For 7 crystals of space group I-42m, we calculated the maximum zone-centre phonon frequency without LO shift, elastic constant C33 and elastic constant C13. The calculations used PET-OMat-S and were carried out in UPET 0.3.1.

```
crystal	max. phonon at Γ, no LO shift (cm⁻¹)	C33 (GPa)	C13 (GPa)
ZnGa2SnN4	626.3	221.7	113
Al4As3P	394.8	108.2	52
In4As3P	287.1	74.6	38
Mg2GaCuSe4	291.4	72.1	42
MgCd2HgS4	327.6	66.8	46
CoCu2SiTe4	308.8	66.1	41
Cu3SbTe4	172.1	61.0	43
```

The maximum zone-centre phonon frequency without LO shift spans a range from 172.1 cm⁻¹ for Cu3SbTe4 to 626.3 cm⁻¹ for ZnGa2SnN4. There is a clear tendency here. The maximum zone-centre phonon frequency without LO shift is usually higher when the elastic constant C13 is higher. The tendency does not hold for Cu3SbTe4 and CoCu2SiTe4. Of the two, Cu3SbTe4 has the higher elastic constant C13, at 43 GPa compared with 41 GPa. But its maximum zone-centre phonon frequency without LO shift of 172.1 cm⁻¹ is lower than the 308.8 cm⁻¹ of CoCu2SiTe4. On average, the maximum zone-centre phonon frequency without LO shift is 257.4 cm⁻¹ for the 3 crystals that contain copper. For the rest, it is 408.9 cm⁻¹.

A calculation does not prove that a crystal can be made. Some of the crystals here exist only on paper.